**Computed volume per atom and density of crystals of two elements**

We calculated volume per atom and density for 6 crystals of two elements. The runs used PET-MAD-S 1.6 in UPET. Results are in the table. Mean atomic mass comes from the chemical formula, not from the calculations.

```
crystal	structure	volume per atom (Å³)	mean atomic mass (u)	density (g/cm³)
BP	zinc blende	11.700	21	3.0
Zr2S	CdI2 type	20.317	72	5.8
Li3Pt	Fm-3m	13.681	54	6.6
TaGe	Pm	17.844	127	11.8
InAu	P4/nmm	21.857	156	11.8
GaIr	Pnma	14.781	131	14.7
```

The density ranges from 3.0 g/cm³ for BP to 14.7 g/cm³ for GaIr. The trend is positive. Crystals whose mean atomic mass is higher usually show a higher density.

Compare Zr2S and Li3Pt. Mean atomic mass: 72 u and 54 u. Density: 5.8 g/cm³ and 6.6 g/cm³. So Zr2S has the higher mean atomic mass but the lower density. Density is mean atomic mass divided by volume per atom. Zr2S has the heavier atoms, but its volume per atom is 20.317 Å³, against 13.681 Å³ for Li3Pt. That makes Zr2S the less dense one.